In the table that follows, each of 12 crystals that contain antimony is listed with its formation energy, transverse speed of sound and Young's modulus, as calculated in UPET with PET-OMat-S.

| crystal | structure | formation energy (eV/atom) | transverse speed of sound (km/s) | Young's modulus (GPa) |
|---|---|---|---|---|
| LiBeSb | P4/nmm | −0.2187 | 2.074 | 47 |
| Al3InSbAsP2 | Pmm2 | −0.3594 | 3.012 | 87 |
| In5Sb2AsP2 | Cm | −0.1577 | 2.193 | 63 |
| Al2GaInSb4 | I-42m | −0.1291 | 2.295 | 64 |
| K3ZnHg2Sb3 | R32 | −0.3477 | 1.595 | 31 |
| CaAuSb | P6_3mc | −0.8156 | 1.754 | 61 |
| Ag12Sn3Sb | Fmm2 | −0.0154 | 1.359 | 48 |
| GaInB6Sb8 | Amm2 | 0.3941 | 2.804 | 116 |
| Al4SbAs2P | P-42m | −0.3956 | 3.231 | 92 |
| AlGaIn2Sb4 | Pmm2 | −0.1148 | 2.067 | 55 |
| GdCuSb | P6_3/mmc | −0.7166 | 2.315 | 111 |
| AlGaIn2BSb5 | C2 | 0.0593 | 2.172 | 64 |

- If we order the crystals by transverse speed of sound, the Young's modulus mostly increases along the list, so a higher transverse speed of sound tends to come with a higher Young's modulus.
- One exception is LiBeSb compared with CaAuSb. Its transverse speed of sound of 2.074 km/s exceeds the 1.754 km/s of CaAuSb, while its Young's modulus of 47 GPa is lower than the 61 GPa of CaAuSb.
- The Young's modulus ranges from 31 GPa for K3ZnHg2Sb3 up to 116 GPa for GaInB6Sb8.
- The crystals Al2GaInSb4 and GdCuSb have nearly the same transverse speed of sound, 2.295 km/s and 2.315 km/s, yet their Young's modulus differs clearly: 64 GPa against 111 GPa.